These 14 crystals that contain gold are listed with their density, formation energy and density of states near the Fermi level, which we calculated with LDA in ABINIT. Keep in mind that LDA usually underestimates volumes a little. The densities are then a little too high.

```
crystal,structure,density (g/cm³),formation energy (eV/atom),DOS within 0.2 eV of the Fermi level (states/eV per atom)
HfGaAu2,Heusler,15.721,-0.46,0.340
Au2Sn,I4/mmm,15.043,-0.10,0.258
CaAuSb,half-Heusler,8.194,-0.88,0.071
Li2AuGe,F-43m,8.423,-0.55,0.249
InAuSb2,P3m1,7.636,0.11,0.522
InAu2,I4/mmm,15.522,-0.16,0.314
Na2AuSn,F-43m,7.528,-0.31,0.335
V3Au,Pm-3n,10.737,-0.10,1.724
HfInAu2,Heusler,15.755,-0.47,0.305
CaAuAs,half-Heusler,7.878,-0.78,0.050
HfZnAu2,Heusler,16.033,-0.51,0.394
Ta3Au,Pm-3n,18.250,-0.10,1.338
Li2AuSn,F-43m,8.503,-0.60,0.241
CaAuBi,half-Heusler,9.570,-0.79,0.116
```

The density of states near the Fermi level spans from CaAuAs, at 0.050 states/eV per atom, to V3Au, at 1.724 states/eV per atom. On the whole, the crystals with a higher formation energy are also the ones with a higher density of states near the Fermi level. Compare Au2Sn and HfZnAu2. The formation energy of Au2Sn is higher (-0.10 eV/atom against -0.51 eV/atom), but its density of states near the Fermi level is lower (0.258 states/eV per atom against 0.394 states/eV per atom).